### Maximum zone-centre phonon frequency without LO shift, minimum optical phonon frequency and mean nearest-neighbour distance across a set of crystals of two elements

The table lists the maximum zone-centre phonon frequency without LO shift, minimum optical phonon frequency and mean nearest-neighbour distance of 11 crystals of two elements, all calculated with TPSS in VASP.

| crystal | max. phonon at Γ, no LO shift (cm⁻¹) | min. optical phonon at Γ (cm⁻¹) | mean nearest-neighbour distance (Å) |
|---|---|---|---|
| YC6 (Pm-3m) | 1492.32 | -644 | 1.5448 |
| CdSe (wurtzite) | 174.24 | 35 | 2.6827 |
| SiSn (wurtzite) | 340.87 | 44 | 2.6182 |
| AlSb (wurtzite) | 315.92 | 47 | 2.6853 |
| SiSn (R-3m) | 442.48 | 51 | 2.4871 |
| TiO2 (P4_2/mnm) | 793.66 | 126 | 1.9626 |
| AgMo3 (Cu3Au type) | 242.53 | 165 | 2.8113 |
| Mg2Sn (antifluorite) | 216.02 | 187 | 2.9362 |
| Mg2Ge (antifluorite) | 253.98 | 208 | 2.7641 |
| Al2Pd (antifluorite) | 278.63 | 241 | 2.5611 |
| Al2Ru (I4/mmm) | 445.35 | 257 | 2.5933 |

Crystals with a higher maximum zone-centre phonon frequency without LO shift mostly have a smaller mean nearest-neighbour distance. An exception is SiSn (wurtzite) against Al2Pd: SiSn (wurtzite) has the higher maximum zone-centre phonon frequency without LO shift of the two (340.87 cm⁻¹ against 278.63 cm⁻¹), yet its mean nearest-neighbour distance of 2.6182 Å is larger than that of Al2Pd (2.5611 Å).

Phonon frequencies below zero in the table are imaginary frequencies written with a minus sign. They show that the structure, as given, is not stable.